## Exercise: band gaps for crystals that contain aluminium

This exercise uses 15 crystals that contain aluminium. Their band gaps come from calculations with HSE06+D3(BJ) in VASP. Before these calculations, the structures had been relaxed with PBEsol. Note the mean atomic mass column. It is taken from the formula, not from the calculations.

| crystal | band gap (eV) | mean atomic mass (u) |
|---|---|---|
| AlB2N3 (P3m1) | 4.28 | 15.1 |
| AlN (rock salt) | 6.00 | 20.5 |
| AlN (zinc blende) | 4.57 | 20.5 |
| Al4C3 (R-3m) | 2.19 | 20.6 |
| AlP (zinc blende) | 2.31 | 29.0 |
| Al4GaAs2P3 (Cm) | 1.97 | 42.0 |
| InAlN2 (P-4m2) | 2.29 | 42.5 |
| Al5SbAs2P2 (I-4m2) | 1.61 | 46.8 |
| Al2Ga3InP6 (P3m1) | 1.80 | 47.0 |
| AlAs (zinc blende) | 2.13 | 51.0 |
| Al2Ga2InAs5 (I-4m2) | 1.49 | 68.3 |
| Al3Ga3Sb2As4 (P3m1) | 0.61 | 69.4 |
| AlIn4As3N2 (C2) | 0.29 | 73.9 |
| AlSb (zinc blende) | 1.82 | 74.4 |
| Al2Ga2CdHgTe8 (C2) | 1.95 | 109.1 |

Sort the crystals by band gap. The mean atomic mass then mostly falls. So a larger band gap tends to mean a lower mean atomic mass. Al2Ga2CdHgTe8 has a larger band gap than Al2Ga2InAs5 (1.95 eV against 1.49 eV). Yet its mean atomic mass is higher: 109.1 u against 68.3 u.

The series AlN (zinc blende) 4.57 eV, AlP 2.31 eV, AlAs 2.13 eV, AlSb 1.82 eV changes one element down a group. The band gap decreases at each step. The mean band gap is 3.49 eV for the 5 crystals that contain nitrogen. For the others it is 1.79 eV. Al4GaAs2P3 and Al2Ga2CdHgTe8 have nearly the same band gap, 1.97 eV and 1.95 eV. Their mean atomic mass differs clearly: 42.0 u against 109.1 u.

Whether all of these crystals can be made is not shown by calculations of this kind. Some exist only on paper.